**Crystals that contain copper: effective electron mass and formation energy**

PBEsol calculations in GPAW 26.7.0 give the effective electron mass and formation energy of the 6 crystals that contain copper listed here. The mean atomic mass is not a calculated result but follows from the formula.

```
crystal,structure,electron mass (mₑ),formation energy (eV/atom),mean atomic mass (u)
MgCuAgSiSe4,I-4,0.1,-0.4904,67
CaCu2S2,P-3m1,0.2,-0.9957,46
Zn2Cu4SiGeS8,C2,0.2,-0.5462,46
AlGaCu2O4,C2/m,0.5,-1.7198,36
Sc2InCu3O6,C2/m,0.7,-1.9639,41
Sc2CuAgS4,I-4,0.9,-1.1475,49
```

The highest formation energy in the table belongs to MgCuAgSiSe4, -0.4904 eV/atom, the lowest to Sc2InCu3O6, -1.9639 eV/atom. The effective electron mass mostly falls as the formation energy rises: a higher formation energy tends to mean a smaller effective electron mass. One exception is Sc2CuAgS4. Its formation energy is higher than that of AlGaCu2O4, -1.1475 eV/atom against -1.7198 eV/atom, but its effective electron mass is larger, 0.9 mₑ against 0.5 mₑ. The 3 crystals that contain sulfur have a mean formation energy of -0.8965 eV/atom, the others one of -1.3914 eV/atom.